Effective electron mass and band gap, calculated for crystals of two elements

Calculated values of effective electron mass and band gap are given for 11 crystals of two elements. The calculations used r2SCAN+rVV10 in VASP. All structures were relaxed with PBEsol before these calculations. The mean atomic mass is fixed by the formula and does not depend on the calculations.

```
crystal,electron mass (mₑ),band gap (eV),mean atomic mass (u)
CaF2 (fluorite),0.562,7.878,26.02
BN (wurtzite),0.403,5.653,12.41
HfO2 (rutile),0.752,4.473,70.16
Ga2S3 (Cc),0.263,2.336,47.13
SiC (R3m),0.469,2.192,20.05
WO3 (P2_1/c),0.667,1.726,57.96
BP (wurtzite),0.335,1.121,20.89
CdSe (wurtzite),0.095,1.091,95.69
Si9Ge (R3m),0.265,0.695,32.54
Sn3N4 (P6_3/m),0.104,0.498,58.88
Fe2Si3 (P-4c2),2.010,0.327,39.19
```

The largest effective electron mass belongs to Fe2Si3 and the smallest effective electron mass to CdSe. The band gap does not follow the effective electron mass in any clear way here. Splitting the table, the 3 crystals that contain silicon give a mean effective electron mass of 0.915 mₑ, and the rest give 0.398 mₑ.